# Calculated maximum gap near the Fermi level and maximum shift of a host atom of point defects in crystals that contain bismuth

In VASP 6.6.1, with PBE, the maximum gap near the Fermi level and maximum shift of a host atom were calculated for 13 point defects in crystals that contain bismuth, and the table reports the results.

| crystal | crystal structure | defect | max. gap near the Fermi level (eV) | max. shift of a host atom (Å) |
|---|---|---|---|---|
| PbBiSbO6 | P312 | O vacancy, cell of 26 atoms | 0.941 | 0.5 |
| YbMg2Bi2 | P-3m1 | Mg vacancy, −1.2% biaxial strain in the (0001) plane, cell of 29 atoms | 0.375 | 0.2 |
| NaBiTeSe | R3m | Na vacancy, cell of 27 atoms | 1.170 | 0.1 |
| Bi2Sb2Te5Se | – | Bi-on-Sb antisite, sheet, cell of 20 atoms | 0.701 | 0.1 |
| Bi2SeO2 | I4/mmm | O interstitial, cell of 26 atoms | 0.375 | 0.6 |
| BiSb3Te3S3 | – | Sb-on-S antisite (next to 2 Bi and 1 Sb), sheet, cell of 20 atoms | 0.715 | 0.4 |
| TlBiS2 | R-3m | S-on-Bi antisite, cell of 28 atoms | 0.588 | 0.5 |
| TiWBi2O8 | C2 | O vacancy (site 3 of 4), cell of 23 atoms | 1.275 | 0.6 |
| Bi2Sb2Te2SeS3 | – | S vacancy (site 1 of 3), sheet, cell of 19 atoms | 0.510 | 0.3 |
| BiFeO3 | R3c | Fe-on-Bi antisite, cell of 30 atoms | 0.651 | 0.3 |
| Li2BiAsO6 | R3 | Bi interstitial, cell of 41 atoms | 1.909 | 3.2 |
| Bi2Sb2Te3Se3 | – | Te-on-Se antisite (next to 1 Bi and 2 Sb), sheet, cell of 20 atoms | 0.734 | 0.1 |
| Rb2Mg2BiSb | P4mm | Bi vacancy, cell of 23 atoms | 0.466 | 0.1 |

The maximum gap near the Fermi level gives no clear indication of the maximum shift of a host atom here.